## Point defects in crystals that contain tin: density of states near the Fermi level, change in volume per atom and distance to the site's neighbours

Below are density of states near the Fermi level, change in volume per atom and distance to the site's neighbours for 13 point defects in crystals that contain tin. The values were computed with HSE06, using the unnamed code.

```
crystal	crystal structure	defect	DOS within 0.4 eV of the Fermi level (states/eV per atom)	change in volume (%)	mean distance to neighbours (Å)
Au5Sn	R32	Nb-doped, cell of 24 atoms	0.3	0.0	2.93
ZrHfSn	P-62m	Nb-doped, cell of 27 atoms	0.4	-0.7	2.81
CuSn2Sb3	Cc	In-doped, cell of 36 atoms	0.2	-0.3	2.83
Ti2Sn	P6_3/mmc	12.5% Sb	0.6	-0.1	2.91
CuPd2Sn	P4/mmm	25% Pb	0.3	1.4	2.84
Sn	diamond	Cu-doped, cell of 32 atoms	0.2	-1.9	2.55
Pt3Sn4	R-3m	25% Pb	0.3	3.0	2.93
PtSn2	fluorite	Au-doped, cell of 24 atoms	0.3	1.5	2.87
Nb3Sn	Pm-3n	Ga-doped, cell of 32 atoms	0.9	-1.0	2.86
In3Au4Sn3	P3m1	25% Pt	0.3	-3.0	2.77
IrSn2	fluorite	12.5% Ge	0.4	-2.3	2.65
Ir5Sn7	I4mm	Co-doped, cell of 36 atoms	0.3	-1.0	2.69
Cu3Sn	P6_3/mmc	Ni-doped, cell of 24 atoms	0.2	-0.8	2.70
```

As a tendency, distance to the site's neighbours is larger in crystals whose change in volume per atom is larger. Nb-doped ZrHfSn and Ga-doped Nb3Sn depart from this. The change in volume per atom of Nb-doped ZrHfSn is larger (-0.7 % against -1.0 %), but its distance to the site's neighbours is smaller (2.81 Å against 2.86 Å).